Change in volume per atom, maximum gap near the Fermi level and distance to the site's neighbours of aluminium-doped crystals

This table gives change in volume per atom, maximum gap near the Fermi level and distance to the site's neighbours for 17 aluminium-doped crystals. They were computed in VASP at the r2SCAN level.

| crystal | crystal structure | defect | change in volume (%) | max. gap near the Fermi level (eV) | mean distance to neighbours (Å) |
|---|---|---|---|---|---|
| Pb3O4 | Pbam | Al-doped, cell of 28 atoms | −4.99 | 1.027 | 1.9931 |
| CaMgF4 | I4_1md | Al-doped, cell of 24 atoms | −3.12 | 6.628 | 1.8414 |
| GeSn3O8 | Pmmm | Al-doped, cell of 24 atoms | −2.83 | 2.061 | 1.9531 |
| TlPbI3 | Cmcm | Al-doped, cell of 30 atoms | −2.48 | 1.545 | 2.9740 |
| In2S3 | R-3c | Al-doped, cell of 30 atoms | −2.04 | 1.150 | 2.4688 |
| BeSnAs2 | I-42d | Al-doped, cell of 32 atoms | −1.53 | 0.991 | 2.4716 |
| Ba2ZnGe2O7 | P-42_1m | Al-doped, cell of 24 atoms | −0.45 | 3.604 | 1.7568 |
| Zn4GeSnO8 | F-43m | Al-doped, cell of 28 atoms | −0.41 | 1.364 | 1.9426 |
| GeO2 | P4_2/mnm | Al-doped, cell of 24 atoms | −0.30 | 2.824 | 1.8918 |
| Ga5InP6 | P3m1 | Al-doped, cell of 36 atoms | 0.09 | 1.319 | 2.3724 |
| MgZnO2 | P3m1 | Al-doped, cell of 36 atoms | 0.11 | 2.391 | 1.7956 |
| SiGe | Cm | Al-doped, cell of 30 atoms | 0.68 | 0.645 | 2.4460 |
| ZnS | wurtzite | Al-doped, cell of 36 atoms | 0.72 | 2.780 | 2.2797 |
| Zn2SeS | P6_3mc | Al-doped, cell of 32 atoms | 1.05 | 2.017 | 2.3773 |
| MgO | rock salt | Al-doped, cell of 54 atoms | 1.10 | 5.468 | 1.9830 |
| CdZnS2 | P3m1 | Al-doped, cell of 36 atoms | 1.15 | 1.827 | 2.3127 |
| ZnCdSe2 | P3m1 | Al-doped, cell of 32 atoms | 1.46 | 1.048 | 2.4686 |

At 6.628 eV, the maximum gap near the Fermi level of Al-doped CaMgF4 is the largest in the table. The smallest is that of Al-doped SiGe, at 0.645 eV. Across the table, the maximum gap near the Fermi level tends to be smaller in crystals whose distance to the site's neighbours is larger. Compare Al-doped TlPbI3 and Al-doped Pb3O4: the distance to the site's neighbours is 2.9740 Å for Al-doped TlPbI3 and 1.9931 Å for Al-doped Pb3O4, while the maximum gap near the Fermi level is 1.545 eV and 1.027 eV. So the crystal with the larger distance to the site's neighbours here has the larger maximum gap near the Fermi level. Al-doped ZnS and Al-doped Zn4GeSnO8 also break the tendency: Al-doped ZnS has the larger distance to the site's neighbours (2.2797 Å against 1.9426 Å), yet its maximum gap near the Fermi level is larger (2.780 eV against 1.364 eV). Averaged over the 3 crystals that contain magnesium, the maximum gap near the Fermi level is 4.829 eV. For the rest it is 1.729 eV.